# Calculated surface energy and mean nearest-neighbour distance of films with (111) faces

Here we collect 10 films with (111) faces together with their surface energy and mean nearest-neighbour distance. Every value was calculated with MACE-MPA-0, using MACE.

```json
[
  {"crystal": "Rh(111)", "crystal structure": "fcc", "film": "4.4 Å", "surface energy (J/m²)": 1.89, "mean nearest-neighbour distance (Å)": 2.693},
  {"crystal": "Fe(111)", "crystal structure": "bcc", "film": "6.5 Å", "surface energy (J/m²)": 2.71, "mean nearest-neighbour distance (Å)": 2.409},
  {"crystal": "Pd(111)", "crystal structure": "fcc", "film": "17.9 Å", "surface energy (J/m²)": 1.35, "mean nearest-neighbour distance (Å)": 2.800},
  {"crystal": "Ru(111)", "crystal structure": "fcc", "film": "4.4 Å", "surface energy (J/m²)": 2.15, "mean nearest-neighbour distance (Å)": 2.580},
  {"crystal": "Li3As(111)", "crystal structure": "Cu3Au type", "film": "4.5 Å", "surface energy (J/m²)": 0.47, "mean nearest-neighbour distance (Å)": 2.668},
  {"crystal": "Mg3Cd(111)", "crystal structure": "Cu3Au type", "film": "5.1 Å", "surface energy (J/m²)": 0.53, "mean nearest-neighbour distance (Å)": 3.146},
  {"crystal": "ScIn3(111)", "crystal structure": "Cu3Au type", "film": "12.9 Å", "surface energy (J/m²)": 0.61, "mean nearest-neighbour distance (Å)": 3.127},
  {"crystal": "Zr3Al(111)", "crystal structure": "Cu3Au type", "film": "5.1 Å", "surface energy (J/m²)": 1.51, "mean nearest-neighbour distance (Å)": 2.948},
  {"crystal": "Na2S(111)", "crystal structure": "antifluorite", "film": "7.5 Å", "surface energy (J/m²)": 0.31, "mean nearest-neighbour distance (Å)": 2.819},
  {"crystal": "Co(111)", "crystal structure": "fcc", "film": "14.2 Å", "surface energy (J/m²)": 2.26, "mean nearest-neighbour distance (Å)": 2.454}
]
```

On the whole, the surface energy is lower where the mean nearest-neighbour distance is larger, although this is a tendency and not a strict rule. One exception: Zr3Al(111) has a larger mean nearest-neighbour distance than Li3As(111) (2.948 Å against 2.668 Å), while its surface energy is higher (1.51 J/m² against 0.47 J/m²).

Of all the crystals in the table, Mg3Cd(111) has the largest mean nearest-neighbour distance, 3.146 Å, and Fe(111) the smallest, 2.409 Å. Although Rh(111) and Li3As(111) are nearly equal in mean nearest-neighbour distance, at 2.693 Å and 2.668 Å, they differ clearly in surface energy, at 1.89 J/m² and 0.47 J/m².